## Calculated density and mean nearest-neighbour distance of crystals of two elements

For 12 crystals of two elements, the table gives the density and mean nearest-neighbour distance as calculated with PET-OMat-S in UPET. Mean atomic masses are obtained from the formulas, independently of any calculation.

| crystal | structure | density (g/cm³) | mean atomic mass (u) | mean nearest-neighbour distance (Å) |
|---|---|---|---|---|
| AgW3 | Immm | 16.61 | 164.8 | 2.698 |
| EuTe | rock salt | 6.60 | 139.8 | 3.277 |
| BeAu2 | I4/mmm | 15.32 | 134.3 | 2.523 |
| PdTe | P4_2/m | 7.81 | 117.0 | 2.633 |
| TaAl2 | Cmmm | 8.01 | 78.3 | 2.741 |
| InCu4 | P-6m2 | 8.52 | 73.8 | 2.608 |
| Si3Sn2 | R3m | 4.06 | 64.3 | 2.540 |
| Fe7Ge4 | P-6m2 | 7.96 | 61.9 | 2.395 |
| Mn3Zn | I4/mmm | 7.69 | 57.5 | 2.583 |
| MnFe4 | I4/mmm | 8.34 | 55.7 | 2.470 |
| Si3Ge2 | Imm2 | 3.53 | 45.9 | 2.404 |
| LiC | P6_3/mmc | 1.38 | 9.5 | 1.988 |

The mean nearest-neighbour distance ranges from 1.988 Å for LiC to 3.277 Å for EuTe. The mean nearest-neighbour distance and the mean atomic mass tend to rise together. An exception: InCu4, with a larger mean nearest-neighbour distance than BeAu2 (2.608 Å against 2.523 Å), has a mean atomic mass of 73.8 u, which is lower than the 134.3 u of BeAu2. With mean nearest-neighbour distance values of 2.523 Å and 2.540 Å, BeAu2 and Si3Sn2 are nearly alike in this respect, yet their mean atomic mass is 134.3 u and 64.3 u, respectively.